# Summary of computed effective hole mass and effective electron mass for crystals of three elements

Calculations with SCAN, carried out in VASP, gave the effective hole mass and effective electron mass of 10 crystals of three elements shown in the table. These calculations were performed on structures previously relaxed with LDA. The mean atomic mass column was determined from the composition alone and did not depend on the calculations.

\begin{tabular}{lrrrr}
\hline
crystal & structure & hole mass (mₑ) & mean atomic mass (u) & electron mass (mₑ) \\
\hline
Hf3SnO8 & P3m1 & 1.74 & 65.18 & 1.00 \\
LaAgI4 & Pmc2\_1 & 1.72 & 125.73 & 1.05 \\
TiSiO4 & Cmmm & 1.70 & 23.32 & 0.90 \\
SrHfO3 & P4/mbm & 1.22 & 62.82 & 0.49 \\
SrSnO3 & P4/mbm & 0.99 & 50.87 & 0.30 \\
GaInS3 & R3c & 0.62 & 56.14 & 0.12 \\
Zr3TiSe8 & Pmm2 & 0.53 & 79.44 & 0.16 \\
IrSbS & Pmn2\_1 & 0.45 & 115.35 & 0.50 \\
Al3BP4 & R3m & 0.36 & 26.96 & 0.36 \\
Al3BAs4 & R3m & 0.23 & 48.93 & 0.13 \\
\hline
\end{tabular}

Crystals with a larger effective hole mass generally had a larger effective electron mass, although the trend was not strict. For SrSnO3 and IrSbS, the relation was reversed: SrSnO3 had the larger effective hole mass (0.99 mₑ, compared with 0.45 mₑ), yet its effective electron mass (0.30 mₑ) was smaller than that of IrSbS (0.50 mₑ).